## Band gap and maximum atomic spin moment: crystals of three elements

We calculated the band gap and maximum atomic spin moment of 9 crystals of three elements with PBE+U, using GPAW. The table collects the results. Before these calculations, the structures had been relaxed with PBE. The column with the mean atomic mass needs no calculation. The formula fixes it.

```json
[
  {"crystal": "Ga2FeF9", "structure": "P-3m1", "band gap (eV)": 3.82, "max. spin moment of an atom (μB)": 4.364, "mean atomic mass (u)": 31},
  {"crystal": "LiFeF4", "structure": "Cmmm", "band gap (eV)": 2.74, "max. spin moment of an atom (μB)": 4.262, "mean atomic mass (u)": 23},
  {"crystal": "CrFeO3", "structure": "R32", "band gap (eV)": 2.65, "max. spin moment of an atom (μB)": 4.162, "mean atomic mass (u)": 31},
  {"crystal": "MnAs2O6", "structure": "P-31m", "band gap (eV)": 1.60, "max. spin moment of an atom (μB)": 4.556, "mean atomic mass (u)": 33},
  {"crystal": "YFeO3", "structure": "R3c", "band gap (eV)": 1.03, "max. spin moment of an atom (μB)": 4.178, "mean atomic mass (u)": 39},
  {"crystal": "TiFe3O6", "structure": "R3", "band gap (eV)": 0.77, "max. spin moment of an atom (μB)": 4.119, "mean atomic mass (u)": 31},
  {"crystal": "Be3CuO4", "structure": "Amm2", "band gap (eV)": 0.45, "max. spin moment of an atom (μB)": 0.727, "mean atomic mass (u)": 19},
  {"crystal": "MnPbO4", "structure": "Cmmm", "band gap (eV)": 0.00, "max. spin moment of an atom (μB)": 3.206, "mean atomic mass (u)": 54},
  {"crystal": "TaRuO4", "structure": "Cmmm", "band gap (eV)": 0.00, "max. spin moment of an atom (μB)": 0.732, "mean atomic mass (u)": 58}
]
```

Crystals with a larger maximum atomic spin moment mostly have a larger band gap too. LiFeF4 and MnAs2O6 are one counterexample. The maximum atomic spin moment of MnAs2O6 (4.556 μB) is larger than that of LiFeF4 (4.262 μB), but the band gap of MnAs2O6 (1.60 eV) is smaller than that of LiFeF4 (2.74 eV). CrFeO3 (maximum atomic spin moment 4.162 μB) and YFeO3 (maximum atomic spin moment 4.178 μB) are nearly level in maximum atomic spin moment. In band gap they differ clearly, 2.65 eV against 1.03 eV. Mean maximum atomic spin moment: 4.217 μB for the 5 crystals that contain iron, 2.305 μB for all others. The maximum atomic spin moment ranges from 0.727 μB for Be3CuO4 up to 4.556 μB for MnAs2O6.